Below are 13 crystals of space group R-3c. Their density and volume per atom come from SevenNet-l3i5 calculations run in SevenNet. The mean atomic mass needs no calculation of the crystal. It is fixed by the chemical formula.

```
crystal  mean atomic mass (u)  density (g/cm³)  volume per atom (Å³)
Ga2S3                   47.13              4.2                  18.8
CrF3                    27.25              3.6                  12.7
Cu2F3                   36.82              5.1                  11.9
ZnCO3                   25.08              4.2                   9.8
LaGaO3                  51.33              7.0                  12.2
LuBO3                   46.76              6.8                  11.4
Gd2O3                   72.50              7.7                  15.6
TaAgO3                  67.36              8.9                  12.5
InBO3                   34.73              5.3                  10.9
Ni2O3                   33.08              5.8                   9.5
CoH3                    15.49              4.9                   5.3
BaSnO3                  60.81              6.9                  14.7
LaCuO3                  50.09              7.1                  11.8
```

No crystal here has a density above that of TaAgO3, which is 8.9 g/cm³, and none has one below that of CrF3, which is 3.6 g/cm³. Crystals with a higher density mostly have a higher mean atomic mass as well, though not in every case.

This does not hold for Ni2O3 against Ga2S3. With 5.8 g/cm³ its density is higher than the 4.2 g/cm³ of Ga2S3, but its mean atomic mass is lower: 33.08 u compared with 47.13 u. Why is Ga2S3 less dense than Ni2O3 when its atoms are heavier? Its volume per atom is 18.8 Å³, compared with 9.5 Å³ for Ni2O3. Since density is mean atomic mass over volume per atom, this difference in volume decides the matter. Averaged over the 9 crystals that contain oxygen, the density is 6.6 g/cm³. Over the rest it is 4.5 g/cm³.